### Results for crystals of four elements: Debye temperature, elastic constant C33 and elastic constant C44

Each row is one of 13 crystals of four elements. The columns hold the Debye temperature, elastic constant C33 and elastic constant C44. We calculated them in VASP with PBEsol.

```
crystal     structure  elastic Debye temperature (K)  C33 (GPa)  C44 (GPa)
CaLi4MgSi2        R3m                         404.52         20       21.6
Zn2CdSe2S       I-4m2                         251.41         86       31.5
MgPbSeS           R3m                         267.68        104       41.7
AlInSbP           R3m                         283.47        113       25.3
Al2GaAs2P       I-4m2                         394.65        113       54.9
MgZn3Se2S2        R3m                         293.79        117       20.5
Y2ScGaN4        P-42m                         353.82        133       50.2
MgSnB2O6          R-3                         673.68        189       68.8
Al3AsPN          P3m1                         442.95        207       37.0
AlGa2PN2         P3m1                         518.80        294       57.4
Hf2TiCN2         P3m1                         601.31        480      205.2
YScAl2N4          R3m                         798.08        480      137.8
HfTi2CN2        P-3m1                         714.87        489      207.5
```

In most cases a higher Debye temperature goes with a higher elastic constant C33. CaLi4MgSi2 and AlInSbP break the pattern. CaLi4MgSi2 has the higher Debye temperature, at 404.52 K against 283.47 K. Its elastic constant C33, 20 GPa, is lower than the 113 GPa of AlInSbP. MgSnB2O6 against AlGa2PN2 breaks the tendency too. The Debye temperature is 673.68 K for MgSnB2O6 and 518.80 K for AlGa2PN2, so MgSnB2O6 has the higher Debye temperature. Even so, MgSnB2O6 has the lower elastic constant C33, with 189 GPa against 294 GPa. HfTi2CN2 has the highest elastic constant C33 in the table, at 489 GPa. CaLi4MgSi2 has the lowest elastic constant C33, at 20 GPa. Among the crystals that contain nitrogen, 6 in all, the mean elastic constant C33 is 347 GPa. Among the others it is 106 GPa.